This table holds calculated maximum shift of a host atom, outward shift of the neighbours and defect formation energy for 11 aluminium vacancies. The method is MACE-MPA-0+D3(BJ), and the program is MACE.

| crystal | crystal structure | defect | max. shift of a host atom (Å) | mean outward shift of neighbours (Å) | defect formation energy (eV) |
|---|---|---|---|---|---|
| Al2In3As5 | R3m | Al vacancy (site 2 of 2), cell of 39 atoms | 2.0 | -0.529 | 2.59 |
| Al6Se5S | Cm | Al vacancy (site 6 of 6), cell of 35 atoms | 1.2 | -0.659 | 1.87 |
| LuAl3O6 | Cm | Al vacancy (site 2 of 3), cell of 29 atoms | 0.9 | 0.313 | 11.90 |
| Na7Al3O8 | P-1 | Al vacancy (site 3 of 3), cell of 35 atoms | 0.7 | 0.229 | 10.96 |
| Al4GaIn7N12 | P3m1 | Al vacancy (site 1 of 2), cell of 23 atoms | 0.5 | 0.299 | 8.47 |
| InAlN2 | Pmc2_1 | Al vacancy, cell of 31 atoms | 0.3 | 0.250 | 8.70 |
| AlN | wurtzite | Al vacancy, cell of 35 atoms | 0.3 | 0.198 | 5.67 |
| Al3Ga4As7 | C2 | Al vacancy (site 1 of 2), cell of 27 atoms | 0.3 | -0.281 | 3.00 |
| Al2InSb3 | P3m1 | Al vacancy (site 2 of 2), cell of 23 atoms | 0.3 | -0.265 | 1.47 |
| AlInO3 | R3c | Al vacancy, cell of 39 atoms | 0.3 | 0.144 | 10.90 |
| Al2Os | I4/mmm | Al vacancy, −1.6% biaxial strain in the (001) plane, cell of 26 atoms | 0.2 | -0.032 | 1.64 |

Crystals with a larger outward shift of the neighbours mostly have a higher defect formation energy too. The Al vacancy in Al4GaIn7N12 and the Al vacancy in Na7Al3O8 go against this. The Al vacancy in Al4GaIn7N12 has the larger outward shift of the neighbours, 0.299 Å to 0.229 Å, while its defect formation energy of 8.47 eV is lower than the 10.96 eV of the Al vacancy in Na7Al3O8. Another pair that does not fit is the Al vacancy in Al2InSb3 and the Al vacancy in Al2In3As5. With -0.265 Å against -0.529 Å, the Al vacancy in Al2InSb3 has the larger outward shift of the neighbours. Its defect formation energy, however, is lower: 1.47 eV for the Al vacancy in Al2InSb3 against 2.59 eV for the Al vacancy in Al2In3As5. If we group by whether the crystals contain oxygen, the 3 that do average 11.25 eV in defect formation energy, and the others 4.18 eV. The defect formation energy ranges from 1.47 eV for the Al vacancy in Al2InSb3 up to 11.90 eV for the Al vacancy in LuAl3O6. The defects are neutral, and their energies are for atoms exchanged with the pure elements.